Below are the in-plane Young's modulus and band gap of 6 sheets that contain tin. The calculations used LDA as implemented in VASP.

```
crystal	in-plane Young's modulus (N/m)	band gap (eV)
SnO2	130.2	2.82
ZrSnTe4	28.6	0.00
CaSnI2F2	58.4	2.18
SrSnI2F2	53.9	2.17
SnTe	53.7	0.48
ZrSnSe4	48.0	0.00
```

Crystals with a higher in-plane Young's modulus mostly have a larger band gap as well. The in-plane Young's modulus is highest for SnO2, at 130.2 N/m, and lowest for ZrSnTe4, at 28.6 N/m.